Calculations with LDA in CP2K gave the densities of states near the Fermi level shown below for 6 crystals that contain vanadium. Structures: relaxed in advance with PBEsol, not with the method used for these values. The mean atomic mass is not a calculated result. It follows from the chemical formula.

| crystal | DOS within 0.2 eV of the Fermi level (states/eV per atom) | mean atomic mass (u) |
|---|---|---|
| V6NiSn (Pm-3) | 1.707 | 60.4 |
| KVAs (P4/nmm) | 0.854 | 55.0 |
| V3Si (Pm-3n) | 1.527 | 45.2 |
| V2SeO2 (I4_1md) | 0.885 | 42.6 |
| VSi2 (P6_222) | 0.580 | 35.7 |
| V4CN3 (Pmmm) | 0.736 | 32.2 |

The density of states near the Fermi level and the mean atomic mass tend to rise together. Where the density of states near the Fermi level is higher, the mean atomic mass is mostly higher. V3Si departs from the tendency relative to KVAs: a higher density of states near the Fermi level (1.527 states/eV per atom against 0.854 states/eV per atom) with a lower mean atomic mass (45.2 u against 55.0 u).